Listed here are 18 point defects in crystals that contain selenium with their defect formation energy and maximum gap near the Fermi level. These are calculated values, obtained with PBEsol in GPAW, not measurements.

```
crystal      crystal structure                                                                       defect  defect formation energy (eV)  max. gap near the Fermi level (eV)
Zn3SeS2                    R3m                                           S-on-Se antisite, cell of 24 atoms                          −0.4                                 1.6
Ga2Se3                  I4_1md                                   Se vacancy (3-fold site), cell of 39 atoms                           1.0                                 1.4
MgAlGaSe4                  I-4                                          Se-on-Mg antisite, cell of 35 atoms                           3.7                                 1.3
GaInSe2                      –                                          Ga vacancy, sheet, cell of 47 atoms                           2.4                                 1.1
Mo3Se2S4                     –                             S vacancy (site 2 of 4), sheet, cell of 26 atoms                           3.0                                 1.0
Zn2TeSe                  P-4m2                                          Se-on-Te antisite, cell of 32 atoms                          −0.5                                 0.9
Zn4CdSe4S                  R3m                                   Zn vacancy (site 2 of 4), cell of 29 atoms                           3.2                                 0.9
Ga4TeSeS2                    –                             S vacancy (site 1 of 2), sheet, cell of 31 atoms                           3.2                                 0.9
Mg3Cd3Se2S4                 Cm                                    S vacancy (site 4 of 4), cell of 35 atoms                           2.6                                 0.8
GaSe                         –                                   Ga-on-Se antisite, sheet, cell of 32 atoms                           4.1                                 0.8
ZnSe2                     Pa-3                                                 Zn vacancy, cell of 23 atoms                           1.8                                 0.7
ZnCdSe2                    R3m  Cd-on-Zn antisite, +2% biaxial strain in the (0001) plane, cell of 28 atoms                           0.0                                 0.6
Ge4TeSeS2                    –                                   Ge-on-Te antisite, sheet, cell of 32 atoms                           1.9                                 0.6
SnPb4Se5                  R-3m                                   Se vacancy (site 1 of 3), cell of 29 atoms                           2.2                                 0.6
MgPbTeSe                   R3m                                                 Se vacancy, cell of 27 atoms                           2.7                                 0.5
Cd3SeS2                   P3m1                                             S interstitial, cell of 37 atoms                           1.3                                 0.5
SnSeS                      R3m                            Se-on-Sn antisite (site 2 of 2), cell of 24 atoms                           1.7                                 0.4
MnGeP2Se6                    –                                    Ge-on-P antisite, sheet, cell of 30 atoms                          −0.5                                 0.3
```

The largest maximum gap near the Fermi level in the table belongs to the S-on-Se antisite in Zn3SeS2 (1.6 eV). The smallest maximum gap near the Fermi level belongs to the Ge-on-P antisite in MnGeP2Se6 (0.3 eV). In this table the maximum gap near the Fermi level and the defect formation energy show no clear relation to each other. Of the crystals listed, 5 contain gallium. Their mean maximum gap near the Fermi level is 1.1 eV, while that of the others is 0.7 eV. All defects considered here carry no charge. Their energies refer to atoms exchanged with the pure elements.